The table lists formation energy and volume per atom for 18 crystals of three elements, calculated with MACE-MPA-0 in MACE 0.3.16.

```
crystal	formation energy (eV/atom)	volume per atom (Å³)
SrZr3O6 (P4/mmm)	-2.8362	14.464
La2BiO2 (I4/mmm)	-2.8145	23.558
KNbO3 (Amm2)	-2.6030	13.745
LaHO (P4/nmm)	-2.3690	15.350
NdCuO2 (I4_1/amd)	-2.1403	15.382
Sc3Al2N5 (C2/m)	-1.5878	10.335
Y3GaN4 (Pm-3m)	-1.1722	13.905
LaNi2As2 (I4/mmm)	-0.8435	17.382
ZrCo3B2 (P6/mmm)	-0.5694	10.282
Ta3NbS10 (P4mm)	-0.4872	34.810
MnAl2Co (P4/mmm)	-0.4593	12.188
CuRh2S4 (spinel)	-0.4502	17.288
RbAu3O2 (P-3m1)	-0.4473	27.803
V6FeNi (Pm-3)	-0.1679	12.313
AlGa3Sb4 (Cm)	-0.1659	29.827
In2CO (R3m)	-0.1464	16.875
Mn3CrTe4 (C2/m)	-0.1273	23.612
Si6PbC7 (R3m)	0.0521	11.674
```

The highest formation energy belongs to Si6PbC7, at 0.0521 eV/atom, and the lowest formation energy to SrZr3O6, at −2.8362 eV/atom. Here the volume per atom gives no clear indication of the formation energy. Crystals that contain oxygen (7 in the table) average −1.9081 eV/atom in formation energy, while the others average −0.5435 eV/atom. Close in volume per atom (13.745 Å³, 13.905 Å³), KNbO3 and Y3GaN4 are clearly apart in formation energy (−2.6030 eV/atom, −1.1722 eV/atom).